**Summary of elastic constant C44, longitudinal speed of sound and density for crystals of three elements**

For 8 crystals of three elements we calculated the elastic constant C44, longitudinal speed of sound and density with AM05, running VASP, and the results are summarised below. The mean atomic mass column is derived from the formula and is not a result of the runs.

```
crystal          structure  C44 (GPa)  longitudinal speed of sound (km/s)  mean atomic mass (u)  density (g/cm³)
CdHg3Te4             P-43m      20.82                                 2.8                 153.1              7.3
AlAgTe2               P3m1      12.28                                 3.6                  97.5              6.2
FeRu2Pb            Heusler      92.80                                 4.9                 116.3             12.8
BaZrO3    cubic perovskite      86.98                                 6.8                  55.3              6.2
BaSnO3    cubic perovskite      96.00                                 6.3                  60.8              7.1
Be4Te3O              P-43m      61.41                                 5.2                  54.4              5.2
SrPbO3    cubic perovskite      45.40                                 5.3                  68.6              7.3
SrMgTe2             P4/mmm      16.31                                 3.8                  91.8              4.8
```

Crystals with a higher mean atomic mass tend to have a lower longitudinal speed of sound. The tendency does not hold for BaSnO3 against Be4Te3O: the mean atomic mass is higher for BaSnO3 (60.8 u against 54.4 u), whereas its longitudinal speed of sound is higher (6.3 km/s against 5.2 km/s).